For 12 point defects in crystals that contain silicon, the maximum gap near the Fermi level and defect formation energy were calculated with r2SCAN in GPAW 26.7.0. The values are given below.

\begin{tabular}{lrrrr}
\hline
crystal & crystal structure & defect & max. gap near the Fermi level (eV) & defect formation energy (eV) \\
\hline
Zr3SiO8 & Cmmm & Zr vacancy (site 1 of 2), cell of 23 atoms & 2.08 & 15.83 \\
Si3GeO8 & C2 & Si vacancy (site 1 of 2), cell of 23 atoms & 2.74 & 15.78 \\
Si3Ge3N8 & P3 & Ge vacancy (site 1 of 2), cell of 27 atoms & 2.34 & 9.41 \\
Si7SnC8 & Pm & Si vacancy (site 4 of 7), cell of 31 atoms & 1.33 & 7.07 \\
Mg2TiSiO6 & R3 & Mg-on-Ti antisite, cell of 40 atoms & 3.63 & 7.01 \\
Si3Sn3N8 & Pm & Xe interstitial, cell of 29 atoms & 1.82 & 4.15 \\
NaSi2N3 & Cmc2\_1 & Na vacancy, cell of 35 atoms & 4.94 & 3.22 \\
Si11Sn & Cm & Si vacancy (site 3 of 11), cell of 23 atoms & 0.46 & 2.76 \\
Ti2Pt2SiGe & R3m & Ge-on-Ti antisite (site 1 of 2), cell of 24 atoms & 0.43 & 2.62 \\
TiSiC2 & P3m1 & Ti-on-Si antisite (site 1 of 2), cell of 32 atoms & 1.26 & 0.23 \\
Si5Ge & Cm & Ge-on-Si antisite (site 5 of 10), cell of 36 atoms & 0.60 & 0.18 \\
SiGe3 & P2\_1/m & Ge-on-Si antisite, cell of 32 atoms & 0.28 & 0.09 \\
\hline
\end{tabular}

The Na vacancy in NaSi2N3 has the largest maximum gap near the Fermi level (4.94 eV) and the Ge-on-Si antisite in SiGe3 the smallest maximum gap near the Fermi level (0.28 eV). As a rule, the defect formation energy rises with the maximum gap near the Fermi level in this table.

Against the tendency, the defect formation energy of the Na vacancy in NaSi2N3 is lower than that of the Zr vacancy in Zr3SiO8 (3.22 eV against 15.83 eV), although the Na vacancy in NaSi2N3 has the larger maximum gap near the Fermi level (4.94 eV against 2.08 eV). Averaged over the 3 crystals that contain nitrogen, the maximum gap near the Fermi level is 3.03 eV. Over the remaining crystals it is 1.42 eV. Neutral defects are assumed throughout. The energies are referred to exchange of atoms with the pure elements.